Outward shift of the neighbours, gap between filled and empty levels and defect formation energy of oxygen vacancies in crystals that contain oxygen

Here are the calculated outward shift of the neighbours, gap between filled and empty levels and defect formation energy of 14 oxygen vacancies in crystals that contain oxygen. Method: r2SCAN, run in VASP.

```
crystal    crystal structure                                                     defect  mean outward shift of neighbours (Å)  gap between filled and empty levels (eV)  defect formation energy (eV)
GeO2                   I-42d                                O vacancy, cell of 23 atoms                                 -0.27                                      4.29                         0.522
TeO2                P4_12_12                                O vacancy, cell of 23 atoms                                 -0.12                                      1.87                         1.107
MgSe2O5                 Pbcn                  O vacancy (site 2 of 3), cell of 31 atoms                                 -0.13                                      1.99                         2.654
PbSb2O6                P-31m                                O vacancy, cell of 26 atoms                                 -0.05                                      1.84                         3.720
Na2Zn2O3              P2_1/c                  O vacancy (6-fold site), cell of 27 atoms                                 -0.55                                      2.07                         4.343
Si2GeSnO8               Cmm2  O vacancy (next to 1 Ge, 1 Si and 1 Sn), cell of 23 atoms                                 -0.09                                      2.43                         4.908
SiGeO4               P-42_1m        O vacancy (next to 2 Ge and 1 Si), cell of 23 atoms                                 -0.17                                      3.43                         5.178
ZrTiPb2O6               Pmm2                 O vacancy (next to 2 Zr), cell of 29 atoms                                  0.03                                      0.93                         5.628
YTaSi2O8               I-4m2                  O vacancy (site 1 of 2), cell of 35 atoms                                 -0.21                                      1.84                         5.691
HfTiO4                Pmc2_1                 O vacancy (next to 2 Ti), cell of 23 atoms                                 -0.05                                      0.78                         6.156
Zr2HfTiO8                 Cm                  O vacancy (site 7 of 8), cell of 35 atoms                                  0.02                                      0.35                         6.369
Mg5ZnO6                P-6m2                  O vacancy (site 2 of 4), cell of 35 atoms                                  0.02                                      1.15                         7.022
Mg4ZnO5                 R-3m                  O vacancy (site 3 of 3), cell of 39 atoms                                  0.01                                      1.52                         7.518
La2Sn2O7               Fd-3m                 O vacancy (next to 4 La), cell of 43 atoms                                 -0.01                                      0.04                         7.633
```

- A larger gap between filled and empty levels tends to go with a smaller outward shift of the neighbours.
- The O vacancy in Si2GeSnO8 is an exception. Its gap between filled and empty levels is larger than that of the O vacancy in YTaSi2O8 (2.43 eV against 1.84 eV), but its outward shift of the neighbours is larger (-0.09 Å against -0.21 Å).
- This also happens for the O vacancy in ZrTiPb2O6 and the O vacancy in La2Sn2O7. The O vacancy in ZrTiPb2O6 has the larger gap between filled and empty levels, 0.93 eV compared with 0.04 eV. Still, the outward shift of the neighbours of the O vacancy in ZrTiPb2O6 is larger, 0.03 Å compared with -0.01 Å.
- Across the table, the outward shift of the neighbours ranges from -0.55 Å for the O vacancy in Na2Zn2O3 to 0.03 Å for the O vacancy in ZrTiPb2O6.
- Crystals that contain titanium (3 of them) average 0.00 Å in outward shift of the neighbours, the rest -0.14 Å.

Defect energies are for neutral defects, with atoms exchanged with the pure elements.